Change in volume per atom and distance to the site's neighbours, point defects in crystals that contain aluminium

Calculated change in volume per atom and distance to the site's neighbours for 12 point defects in crystals that contain aluminium. Method WC, program GPAW.

```
crystal      crystal structure                                                               defect  change in volume (%)  mean distance to neighbours (Å)
MgAl                      P2/m                                                             16.7% Li                  -3.1                            3.064
Al5GaAs3P3                P3m1                                                              8.33% S                  -0.8                            2.440
YAlIr                     Imma                                                               25% Zn                  -0.6                            2.669
ZrAlCu                    Imma                                                               25% Hf                  -0.5                            3.036
Al5Ni                     C2/m                      20% Ge, +4.5% biaxial strain in the (001) plane                   0.5                            2.828
Ga3AlAs4                 P-42m  Ge-doped, −1.2% biaxial strain in the (001) plane, cell of 32 atoms                   0.7                            2.498
AlGa5Sb3P3                P3m1                                                               20% Ge                   1.0                            2.499
Al6Ni3PtRu2             P4/mmm                                                             16.7% Ge                   1.3                            2.804
Cr2AlC                P6_3/mmc                                                                25% V                   2.1                            2.001
Nb2AlC                P6_3/mmc                                                               25% Sn                   2.2                            3.047
Al2Cu                   I4/mcm                                                                25% V                   3.0                            2.577
Ti2AlN                P6_3/mmc                                                               25% Pb                  18.8                            3.074
```

Change in volume per atom versus distance to the site's neighbours: no discernible pattern. The distance to the site's neighbours of ZrAlCu with 25% Hf (3.036 Å) is close to that of Ti2AlN with 25% Pb (3.074 Å), but their change in volume per atom values are -0.5 % and 18.8 %. Ti2AlN with 25% Pb has the largest change in volume per atom in the table, 18.8 %. MgAl with 16.7% Li has the smallest, -3.1 %.